Computed density of states near the Fermi level and change in volume per atom of point defects in crystals that contain germanium

Below are the density of states near the Fermi level and change in volume per atom of 6 point defects in crystals that contain germanium. These were computed, not measured. We used PBEsol as run in the unnamed code.

```
crystal   crystal structure                      defect  DOS within 0.4 eV of the Fermi level (states/eV per atom)  change in volume (%)
HfCo4Ge6              I-42m  Zn-doped, cell of 33 atoms                                                        0.5                 -0.43
GeSb2Te4               R-3m  Sn-doped, cell of 28 atoms                                                        0.4                  0.28
IrGe4                P3_121  As-doped, cell of 30 atoms                                                        0.2                 -0.02
Si2GeSn                P3m1                      25% Mg                                                        0.2                 -2.90
SiGeSn2                P3m1  Ga-doped, cell of 32 atoms                                                        0.1                  0.17
Si3GeC                   Cm   O-doped, cell of 30 atoms                                                        0.1                 -0.08
```

No clear pattern connected change in volume per atom with density of states near the Fermi level among these crystals. The 3 crystals that contain silicon had a mean density of states near the Fermi level of 0.1 states/eV per atom. The others averaged 0.4 states/eV per atom.